Films that contain zirconium: density of states near the Fermi level, surface energy and work function

Below are 11 films that contain zirconium. The columns give their density of states near the Fermi level, surface energy and work function. These values come from PBEsol calculations in GPAW.

\begin{tabular}{lrrrrr}
\hline
crystal & crystal structure & film & DOS within 0.2 eV of the Fermi level (states/eV per atom) & surface energy (J/m²) & work function (eV) \\
\hline
ZrPtGe2(010) & Pmn2\_1 & 12.4 Å & 0.4 & 1.3 & 3.80 \\
ZrN(001) & rock salt & 20.5 Å & 0.3 & 1.6 & 2.32 \\
ZrMoN2(11-20) & P-6m2 & 7.5 Å & 0.7 & 1.9 & 3.77 \\
Zr2Au(101) & I4/mmm & 6.3 Å & 1.2 & 2.0 & 3.56 \\
ZrTiSi4(110) & F222 & 4.3 Å & 0.4 & 2.0 & 3.60 \\
ZrPt(001) & Cmcm & 12.8 Å & 0.7 & 2.1 & 4.10 \\
ZrTa2(100) & I4/mmm & 5.0 Å & 1.1 & 2.2 & 3.64 \\
ZrHf3CN(010) & Amm2 & 11.3 Å & 0.7 & 2.3 & 3.46 \\
ZrTi2N3(10-10) & P-3m1 & 10.6 Å & 0.5 & 2.9 & 4.00 \\
ZrTiN2(001) & Pmmn & 12.4 Å & 0.5 & 3.0 & 3.01 \\
ZrHfN2(010) & C2/m & 8.0 Å & 0.6 & 3.0 & 3.32 \\
\hline
\end{tabular}

The work function ranges from 2.32 eV to 4.10 eV. The low end is ZrN(001). The high end is ZrPt(001). Knowing the work function does not help to predict the density of states near the Fermi level for these crystals. Compare ZrTiSi4(110) with ZrTa2(100). Their work functions are close, 3.60 eV and 3.64 eV. Their densities of states near the Fermi level are not, 0.4 states/eV per atom and 1.1 states/eV per atom. Consider the 6 crystals that contain nitrogen. On average their work function is 3.31 eV. The other crystals average 3.74 eV.